# Sheets that contain oxygen: band gap and layer spacing

We calculated the band gap and layer spacing of 6 sheets that contain oxygen with optB88-vdW, using CP2K 2026.2. The results are shown in the table below.

```
crystal,form,band gap (eV),layer spacing (Å)
CdH2O2,3 layers,1.88,4.63
Nb2O5,2 layers,2.58,7.01
LiH2NO3,2 layers,2.59,7.15
WMoBr4O4,2 layers,0.69,8.52
Ti2CO2,2 layers,1.06,6.00
Bi4BrCl3O4,2 layers,2.41,7.73
```

The layer spacing and the band gap show no clear connection in these results. Among these crystals, the band gap is largest for LiH2NO3, where it reaches 2.59 eV. It is smallest for WMoBr4O4, at 0.69 eV.